Listed here are 12 point defects in crystals that contain silicon with their distance to the site's neighbours and change in volume per atom, all calculated with GFN1-xTB using tblite.

| crystal | crystal structure | defect | mean distance to neighbours (Å) | change in volume (%) |
|---|---|---|---|---|
| Si3Ge7 | R3m | 16.7% Mn | 2.41 | −0.8 |
| Si4SnC5 | P3m1 | 8.33% Ga | 2.10 | 1.3 |
| Si7Sn | I-42m | Ga-doped, cell of 32 atoms | 2.55 | −0.1 |
| SiGe | P2_1/m | 6.25% Ga, −1.2% biaxial strain in the (001) plane | 2.49 | 0.4 |
| SiGe2Sn | Pmm2 | 25% P | 2.57 | −0.4 |
| Si3Ge3Sn2 | P3m1 | 16.7% Al, −1.5% biaxial strain in the (0001) plane | 2.51 | 0.5 |
| SiSn | P3m1 | 25% Al | 2.53 | −0.1 |
| SiGe2Sn3 | P3m1 | 12.5% P | 2.60 | −0.3 |
| SiGe7 | R3m | P-doped, cell of 32 atoms | 2.53 | −0.2 |
| SiGe5Sn2 | P3m1 | In-doped, cell of 32 atoms | 2.65 | −1.2 |
| SiGeSn2 | P-4m2 | 12.5% Sb | 2.82 | 1.1 |
| Si3Ge4Sn | Cm | 25% C | 2.11 | −15.8 |

In this table the change in volume per atom and the distance to the site's neighbours show no clear relation.